**Volume per atom, formation energy and density for a set of crystals of space group R-3m**

Below are 13 crystals of space group R-3m. Their volume per atom, formation energy and density come from PET-OMat-S calculations run in UPET. Unlike the other columns, the mean atomic mass comes from the formula, not from the calculations.

```
crystal    volume per atom (Å³)  mean atomic mass (u)  formation energy (eV/atom)  density (g/cm³)
PtTe                     23.869                   161                      -0.358             11.2
Pb5Se2S3                 28.218                   129                      -0.556              7.6
RhRu                     13.906                   102                       0.062             12.2
Sn4As3                   26.259                   100                      -0.082              6.3
Fe5Ni3Pt2                12.682                    85                       0.030             11.1
CuRh                     13.167                    83                       0.069             10.5
NbWC2                    10.948                    75                      -0.139             11.4
Sr2N                     30.012                    63                      -0.582              3.5
GeSn5N8                  13.076                    56                       0.160              7.1
ZrNbN2                   11.544                    53                      -1.386              7.6
Co3NiSi8                 12.869                    38                      -0.439              4.9
Ti4MoN5                   9.695                    36                      -1.466              6.1
TiCrN2                    9.137                    32                      -1.115              5.8
```

No crystal here has a volume per atom above that of Sr2N, which is 30.012 Å³, and none has one below that of TiCrN2, which is 9.137 Å³. In most cases a crystal whose mean atomic mass is higher than another's also has a volume per atom that is larger. Compare RhRu and Sr2N: the mean atomic mass is 102 u for RhRu and 63 u for Sr2N, while the volume per atom is 13.906 Å³ and 30.012 Å³. So here the higher mean atomic mass goes with the smaller volume per atom. NbWC2 and Co3NiSi8 also go against the trend. NbWC2 has the higher mean atomic mass (75 u against 38 u), yet its volume per atom is smaller (10.948 Å³ against 12.869 Å³). The mean atomic mass is almost equal for RhRu (102 u) and Sn4As3 (100 u), but the volume per atom is 13.906 Å³ for the first and 26.259 Å³ for the second.